**Crystals of space group Pn-3m that contain oxygen and their mean nearest-neighbour distances**

For 6 crystals of space group Pn-3m that contain oxygen we ran r2SCAN calculations in the unnamed code. The table shows the resulting mean nearest-neighbour distances. The mean atomic mass in the table is not a calculated result. It follows directly from the formula.

| crystal | mean nearest-neighbour distance (Å) | mean atomic mass (u) |
|---|---|---|
| Hg2O | 2.24 | 139.1 |
| In2O | 2.18 | 81.9 |
| Ag2O | 2.06 | 77.2 |
| Cu2O | 1.84 | 47.7 |
| Na2O | 2.16 | 20.7 |
| Li2O | 1.79 | 10.0 |

If you compare pairs of crystals, the one with the higher mean atomic mass mostly also has the larger mean nearest-neighbour distance. Not every pair follows this. For Ag2O the mean atomic mass is 77.2 u and the mean nearest-neighbour distance is 2.06 Å. For Na2O they are 20.7 u and 2.16 Å. So the higher mean atomic mass here comes with the smaller mean nearest-neighbour distance. The largest mean nearest-neighbour distance in the table belongs to Hg2O (2.24 Å). The smallest mean nearest-neighbour distance belongs to Li2O (1.79 Å).